# Table of change in volume per atom, substitution energy and distance to the site's neighbours for nitrogen-doped crystals

Calculations with PET-OMat-S in UPET gave change in volume per atom, substitution energy and distance to the site's neighbours for 7 nitrogen-doped crystals, as tabulated below.

| crystal | crystal structure | defect | change in volume (%) | substitution energy (eV) | mean distance to neighbours (Å) |
|---|---|---|---|---|---|
| Al3In3Sb4P2 | P3m1 | N-doped, cell of 36 atoms | -2.44 | 1.6 | 2.2947 |
| Hf2TiC3 | P-3m1 | N-doped, cell of 24 atoms | -0.50 | -2.2 | 2.2643 |
| RuS2 | Pa-3 | N-doped, cell of 24 atoms | -2.39 | 2.4 | 2.1936 |
| TiNb3Al2C2 | P3m1 | N-doped, cell of 32 atoms | -0.52 | -1.5 | 2.1505 |
| TaWSi2C4 | P3m1 | N-doped, cell of 32 atoms | -0.82 | -1.5 | 1.9831 |
| Si7Ge | R3 | N-doped, cell of 32 atoms | -4.57 | 0.4 | 1.9802 |
| Si3GeC2 | Cmc2_1 | N-doped, cell of 24 atoms | 0.21 | 0.1 | 1.9395 |

The largest distance to the site's neighbours in the table belongs to N-doped Al3In3Sb4P2 at 2.2947 Å, the smallest to N-doped Si3GeC2 at 1.9395 Å. No clear link between change in volume per atom and distance to the site's neighbours appears in these data.

Only neutral defects are considered. The atoms involved are exchanged with the pure elements.